The band gap and volume per atom of the 11 crystals of space group Cm in the following table are calculated values, obtained with PBEsol as implemented in the unnamed plane-wave code. The mean atomic mass is fixed by the formula of each crystal and is therefore not a calculated quantity.

```
crystal         mean atomic mass (u)  band gap (eV)  volume per atom (Å³)
Zn3CdSe4                        78.1           0.95                 23.73
Al3In3SbAs4P                    73.2           0.64                 25.84
ZrTi2NbSi8                      42.0           0.00                 14.67
Si3GeC4                         25.6           0.00                 10.72
Ge2BiSb3Te4Se4                 110.4           0.00                 29.07
Zr2HfTiSi8                      52.8           0.00                 15.62
Si5SnC2                         35.4           0.00                 15.03
FeCo3Si2                        48.1           0.00                 10.47
Si3GeC                          33.8           0.00                 16.14
ZnHg3Te2SeS                    129.2           0.00                 28.83
Nb4As3P                         78.4           0.00                 16.74
```

In general, a larger volume per atom goes along with a higher mean atomic mass in this set. The tendency does not hold for every pair. Si3GeC has the larger volume per atom (16.14 Å³ against 10.47 Å³ for FeCo3Si2), yet its mean atomic mass of 33.8 u is lower than that of FeCo3Si2, at 48.1 u. Among the entries, Ge2BiSb3Te4Se4 has the largest volume per atom at 29.07 Å³, while FeCo3Si2 has the smallest, at 10.47 Å³.